Each row holds one of 7 films that contain niobium, together with its ionisation energy, band gap and electron affinity. The values come from HSE06@PBE calculations run in GPAW 26.7.0. These calculations start from structures that had already been relaxed with r2SCAN.

| crystal | crystal structure | film | ionisation energy (eV) | band gap (eV) | electron affinity (eV) |
|---|---|---|---|---|---|
| NbRuSb(110) | half-Heusler | 8.7 Å | 4.426 | 0.5 | 3.92 |
| NbN(110) | I4_1md | 17.5 Å | 3.008 | 0.8 | 2.24 |
| Ba2YNbO6(110) | Fm-3m | 6.0 Å | 6.151 | 3.7 | 2.48 |
| TaNbO5(010) | P2_1/m | 9.6 Å | 7.359 | 4.1 | 3.29 |
| MgTaNbO6(100) | P-42_1m | 4.7 Å | 9.182 | 5.1 | 4.13 |
| LiNbO3(11-20) | R3c | 5.1 Å | 7.470 | 5.5 | 1.96 |
| YNbO4(010) | Imm2 | 6.6 Å | 7.902 | 5.6 | 2.33 |

At the top end of the band gap range stands YNbO4(010) with 5.6 eV. The bottom end is NbRuSb(110) with 0.5 eV. As a tendency, band gap and ionisation energy rise together. Entries with a larger band gap generally show a higher ionisation energy. Against this tendency, NbN(110) has a larger band gap than NbRuSb(110) (0.8 eV against 0.5 eV) but a lower ionisation energy (3.008 eV against 4.426 eV).